Calculated gap between filled and empty levels and maximum atomic spin moment of point defects in crystals that contain chlorine

The table lists the gap between filled and empty levels and maximum atomic spin moment of 6 point defects in crystals that contain chlorine. All values were calculated with PBE+D3(BJ) in CP2K. The geometries used here come from an earlier relaxation with PBE.

```json
[
  {"crystal": "RbCl", "crystal structure": "R-3m", "defect": "Se-doped, +1% biaxial strain in the (111) plane, cell of 32 atoms", "gap between filled and empty levels (eV)": 0.000, "max. spin moment of an atom (μB)": 0.92},
  {"crystal": "Na2HCl", "crystal structure": "C2/m", "defect": "S-doped, +0.5% biaxial strain in the (10-10) plane, cell of 36 atoms", "gap between filled and empty levels (eV)": 0.232, "max. spin moment of an atom (μB)": 0.88},
  {"crystal": "BaClF", "crystal structure": "P4/nmm", "defect": "H interstitial, cell of 25 atoms", "gap between filled and empty levels (eV)": 1.971, "max. spin moment of an atom (μB)": 0.85},
  {"crystal": "BaCl2", "crystal structure": "fluorite", "defect": "Cu interstitial, cell of 25 atoms", "gap between filled and empty levels (eV)": 0.564, "max. spin moment of an atom (μB)": 0.80},
  {"crystal": "K5Br2Cl3", "crystal structure": "C2/m", "defect": "Br vacancy, cell of 29 atoms", "gap between filled and empty levels (eV)": 0.046, "max. spin moment of an atom (μB)": 0.19},
  {"crystal": "CsClO4", "crystal structure": "F-43m", "defect": "Cs vacancy, cell of 23 atoms", "gap between filled and empty levels (eV)": 0.000, "max. spin moment of an atom (μB)": 0.08}
]
```

Within this table, the maximum atomic spin moment and the gap between filled and empty levels show no evident correlation.